Each of the 11 crystals that contain zirconium below was calculated with GFN1-xTB in tblite 0.8.0, and the table gives the resulting elastic constant C33, Young's modulus and elastic constant C13.

| crystal | C33 (GPa) | Young's modulus (GPa) | C13 (GPa) |
|---|---|---|---|
| ZrWSe3S (P3m1) | 71.1 | 55.53 | 15.89 |
| ZrW3Se5S3 (P3m1) | 78.3 | 74.04 | 14.52 |
| ZrWSe4 (P-6m2) | 70.9 | 52.90 | 15.44 |
| ZrTi4N5 (R-3m) | 391.7 | 307.67 | 146.89 |
| ZrSi5C6 (P31m) | 360.2 | 224.68 | 103.78 |
| ZrSi5N8 (R-3m) | 440.7 | 365.55 | 139.09 |
| ZrSi4GeN8 (R3m) | 393.7 | 335.37 | 126.80 |
| ZrSi3Ge3C (P3m1) | 172.0 | 78.19 | 47.47 |
| ZrW3Se8 (P-6m2) | 72.3 | 69.47 | 13.52 |
| ZrSi4GeN8 (I-4) | 199.2 | 141.06 | 151.77 |
| ZrSi5N8 (I-4) | 241.9 | 161.49 | 160.86 |

The order by Young's modulus and the order by elastic constant C33 are identical for every crystal in the table. Averaged over the 5 crystals that contain nitrogen, the Young's modulus is 262.23 GPa. Over the rest it is 92.47 GPa.